Crystals of two elements: calculated Poisson's ratio and density of states near the Fermi level

The following table reports calculated values of the Poisson's ratio and density of states near the Fermi level for 18 crystals of two elements, obtained at the r2SCAN+rVV10 level in VASP.

| crystal | Poisson's ratio | DOS within 0.2 eV of the Fermi level (states/eV per atom) |
|---|---|---|
| HfB2 (P6/mmm) | 0.1309 | 0.10 |
| NbB2 (P6/mmm) | 0.2222 | 0.32 |
| TaB2 (P6/mmm) | 0.2346 | 0.32 |
| Ru3W (Cu3Au type) | 0.2687 | 0.84 |
| Ru3Mo (Cu3Au type) | 0.2723 | 0.87 |
| TiRu (CsCl type) | 0.2808 | 0.22 |
| Ni3Si (Cu3Au type) | 0.2864 | 0.54 |
| MgAg (CsCl type) | 0.3021 | 0.27 |
| WN (WC type) | 0.3094 | 0.48 |
| SnS (NiAs type) | 0.3111 | 0.16 |
| ScIn3 (Cu3Au type) | 0.3200 | 0.46 |
| ZrCd3 (Cu3Au type) | 0.3290 | 0.75 |
| Al3Ir (Pmm2) | 0.3362 | 0.21 |
| MgAu (CsCl type) | 0.3385 | 0.26 |
| Ag3Pd (P-6m2) | 0.3575 | 0.33 |
| PdBi2 (I4/mmm) | 0.3753 | 0.42 |
| ZrIn3 (Cu3Au type) | 0.3825 | 0.53 |
| HgPd3 (Cu3Au type) | 0.3976 | 0.94 |

No consistent connection between the Poisson's ratio and the density of states near the Fermi level emerges from these data. A mean Poisson's ratio of 0.1959 is found for the 3 crystals that contain boron, whereas the others reach an average of 0.3245.